## The surface energy, minimum direct gap, ionisation energy and mean nearest-neighbour distance of selected films that contain gallium, as calculated

What follows is a table of surface energy, minimum direct gap, ionisation energy and mean nearest-neighbour distance for 13 films that contain gallium, computed with the unnamed plane-wave code at the r2SCAN level.

```json
[
  {"crystal": "GaSb(11-20)", "crystal structure": "wurtzite", "film": "8.5 Å", "surface energy (J/m²)": 0.483, "minimum direct gap (eV)": 1.59, "ionisation energy (eV)": 5.0, "mean nearest-neighbour distance (Å)": 2.629},
  {"crystal": "GaInBiAs(11-20)", "crystal structure": "R3m", "film": "11.0 Å", "surface energy (J/m²)": 0.464, "minimum direct gap (eV)": 0.57, "ionisation energy (eV)": 4.6, "mean nearest-neighbour distance (Å)": 2.565},
  {"crystal": "GaInSbAs(11-20)", "crystal structure": "R3m", "film": "4.3 Å", "surface energy (J/m²)": 0.333, "minimum direct gap (eV)": 1.77, "ionisation energy (eV)": 5.3, "mean nearest-neighbour distance (Å)": 2.521},
  {"crystal": "GaAs(10-10)", "crystal structure": "wurtzite", "film": "7.0 Å", "surface energy (J/m²)": 0.602, "minimum direct gap (eV)": 1.56, "ionisation energy (eV)": 5.2, "mean nearest-neighbour distance (Å)": 2.400},
  {"crystal": "AlGaInP3(010)", "crystal structure": "Imm2", "film": "9.9 Å", "surface energy (J/m²)": 0.876, "minimum direct gap (eV)": 1.69, "ionisation energy (eV)": 5.6, "mean nearest-neighbour distance (Å)": 2.384},
  {"crystal": "GaBSb2(11-20)", "crystal structure": "R3m", "film": "4.0 Å", "surface energy (J/m²)": 0.434, "minimum direct gap (eV)": 1.32, "ionisation energy (eV)": 5.2, "mean nearest-neighbour distance (Å)": 2.305},
  {"crystal": "Ga2BSbAs2(11-20)", "crystal structure": "P3m1", "film": "5.8 Å", "surface energy (J/m²)": 0.790, "minimum direct gap (eV)": 0.43, "ionisation energy (eV)": 5.2, "mean nearest-neighbour distance (Å)": 2.272},
  {"crystal": "LuGaO3(11-20)", "crystal structure": "R3c", "film": "10.8 Å", "surface energy (J/m²)": 1.361, "minimum direct gap (eV)": 3.38, "ionisation energy (eV)": 6.9, "mean nearest-neighbour distance (Å)": 1.943},
  {"crystal": "InGaZnO4(11-20)", "crystal structure": "R3m", "film": "5.0 Å", "surface energy (J/m²)": 1.354, "minimum direct gap (eV)": 1.62, "ionisation energy (eV)": 5.9, "mean nearest-neighbour distance (Å)": 1.930},
  {"crystal": "Ga2O3(010)", "crystal structure": "Pbcn", "film": "10.0 Å", "surface energy (J/m²)": 1.748, "minimum direct gap (eV)": 1.60, "ionisation energy (eV)": 6.9, "mean nearest-neighbour distance (Å)": 1.907},
  {"crystal": "GaBiO3(001)", "crystal structure": "Pcca", "film": "9.9 Å", "surface energy (J/m²)": 1.381, "minimum direct gap (eV)": 2.19, "ionisation energy (eV)": 4.6, "mean nearest-neighbour distance (Å)": 1.890},
  {"crystal": "GaInF6(11-20)", "crystal structure": "R-3", "film": "10.3 Å", "surface energy (J/m²)": 0.847, "minimum direct gap (eV)": 4.20, "ionisation energy (eV)": 10.1, "mean nearest-neighbour distance (Å)": 1.883},
  {"crystal": "GaCuO2(100)", "crystal structure": "Pna2_1", "film": "13.3 Å", "surface energy (J/m²)": 0.924, "minimum direct gap (eV)": 0.42, "ionisation energy (eV)": 5.0, "mean nearest-neighbour distance (Å)": 1.853}
]
```

Among the crystals listed, the highest surface energy belongs to Ga2O3(010) (1.748 J/m²) and the lowest surface energy to GaInSbAs(11-20) (0.333 J/m²). In general, the surface energy runs against the mean nearest-neighbour distance: where the mean nearest-neighbour distance is larger, the surface energy is usually lower.

Set against GaInF6(11-20), LuGaO3(11-20) breaks the pattern: with 1.943 Å its mean nearest-neighbour distance is larger than the 1.883 Å of GaInF6(11-20), but with 1.361 J/m² its surface energy is higher than the 0.847 J/m² of GaInF6(11-20). The crystals Ga2O3(010) and GaCuO2(100) likewise depart from the tendency. Although Ga2O3(010) has the larger mean nearest-neighbour distance of the two, 1.907 Å against 1.853 Å for GaCuO2(100), it shows the higher surface energy, 1.748 J/m² against 0.924 J/m².